## A comparison of surface energy and mean nearest-neighbour distance among films with (010) faces

Using PET-MAD-S 1.6+D3(BJ) calculations run in UPET, the surface energy and mean nearest-neighbour distance were determined for 8 films with (010) faces. The results are shown below.

```
crystal         crystal structure    film  surface energy (J/m²)  mean nearest-neighbour distance (Å)
ZrHfO4(010)                P2_1/m   5.2 Å                  2.147                               2.0104
InAgS2(010)                Pna2_1  16.3 Å                  0.526                               2.4627
Zn4TeSeS2(010)                 Cm  10.1 Å                  0.552                               2.3448
AlGa3P2N2(010)                 Cm   7.0 Å                  1.100                               1.9877
CaF2(010)                    Pnma   5.5 Å                  0.902                               2.2031
AlGa2As3(010)              Cmc2_1   3.5 Å                  0.645                               2.3995
Ba2LaNbO6(010)               C2/m   9.2 Å                  1.427                               2.1505
Sb2Te2Se(010)                  Cm   8.4 Å                  0.359                               2.7045
```

On the whole, the surface energy runs against the mean nearest-neighbour distance, with crystals of larger mean nearest-neighbour distance mostly showing a lower surface energy. The trend does not hold for every pair. For ZrHfO4(010) the mean nearest-neighbour distance is 2.0104 Å, larger than the 1.9877 Å of AlGa3P2N2(010), but the surface energy of ZrHfO4(010) is 2.147 J/m², which is higher than the 1.100 J/m² found for AlGa3P2N2(010). The mean nearest-neighbour distance is nearly identical for ZrHfO4(010) and AlGa3P2N2(010), at 2.0104 Å and 1.9877 Å, but their surface energy differs markedly, being 2.147 J/m² and 1.100 J/m² respectively.